Mean nearest-neighbour distance and work function of films that contain tin, calculated values

The table below gives the mean nearest-neighbour distance and work function of 11 films that contain tin, as calculated with PBE in VASP 6.6.1.

| crystal | crystal structure | film | mean nearest-neighbour distance (Å) | work function (eV) |
|---|---|---|---|---|
| Na2AgSn(10-10) | P6_3/mmc | 4.2 Å | 2.93 | 2.878 |
| Al3Sn2(111) | – | 12 Å, Sn at the surface | 2.86 | 3.861 |
| Al3Ag2Sn3(100) | – | 10 Å, Sn at the surface | 2.84 | 3.997 |
| HfSn2(0001) | – | 13 Å, Sn at the surface | 2.98 | 3.998 |
| Al3CuSn(001) | – | 12 Å, Sn at the surface | 2.70 | 4.034 |
| Li2GaPd4Sn(110) | – | 9 Å, Ga at the surface | 2.62 | 4.162 |
| LiPd2Sn(110) | Heusler | 9.0 Å | 2.67 | 4.252 |
| Cu4SnSb(001) | – | 12 Å, Sn at the surface | 2.62 | 4.338 |
| Ni3Sn4(110) | C2/m | 11.6 Å | 2.57 | 4.375 |
| Cu6AuSn(0001) | – | 9 Å, Au at the surface | 2.62 | 4.756 |
| HfSnO4(010) | Cmmm | 3.4 Å | 2.05 | 5.911 |

The work function ranges from 2.878 eV for Na2AgSn(10-10) to 5.911 eV for HfSnO4(010). Crystals with a larger work function tend, on the whole, to have a smaller mean nearest-neighbour distance. An exception is found in HfSn2(0001) and Al3Sn2(111). The work function of HfSn2(0001) is larger (3.998 eV against 3.861 eV), but its mean nearest-neighbour distance, at 2.98 Å, is larger than that of Al3Sn2(111), at 2.86 Å.